The table below lists the maximum shift of a host atom and outward shift of the neighbours of 8 cobalt vacancies, all calculated with MEAM in LAMMPS 22 Jul 2025.

| crystal | crystal structure | defect | max. shift of a host atom (Å) | mean outward shift of neighbours (Å) |
|---|---|---|---|---|
| Fe5Co3 | Im-3m | Co vacancy, cell of 31 atoms | 0.055 | -0.06 |
| FeCo | CsCl type | Co vacancy, cell of 31 atoms | 0.052 | -0.05 |
| MnCo2Ni | Pmm2 | Co vacancy (next to 6 Co, 4 Mn and 2 Ni), cell of 31 atoms | 0.051 | -0.01 |
| FeCo4 | I4/mmm | Co vacancy (next to 8 Co and 4 Fe), cell of 24 atoms | 0.027 | -0.02 |
| Co5Ni4 | I4/mmm | Co vacancy (next to 8 Co and 4 Ni), cell of 26 atoms | 0.018 | -0.01 |
| Co | fcc | Co vacancy, cell of 26 atoms | 0.013 | -0.01 |
| CoPd3 | Cu3Au type | Co vacancy, cell of 31 atoms | 0.012 | 0.01 |
| CoNi | R-3m | Co vacancy, cell of 31 atoms | 0.012 | 0.00 |

No crystal here goes above the outward shift of the neighbours of the Co vacancy in CoPd3, which is 0.01 Å, or below that of the Co vacancy in Fe5Co3, which is -0.06 Å. On the whole, crystals with a larger outward shift of the neighbours have a smaller maximum shift of a host atom, though not every pair follows this. Not every crystal fits, though. The Co vacancy in MnCo2Ni has a larger outward shift of the neighbours than the Co vacancy in FeCo4 (-0.01 Å against -0.02 Å), yet a larger maximum shift of a host atom (0.051 Å against 0.027 Å). The mean outward shift of the neighbours is -0.04 Å among the 3 crystals that contain iron, compared with 0.00 Å among the rest.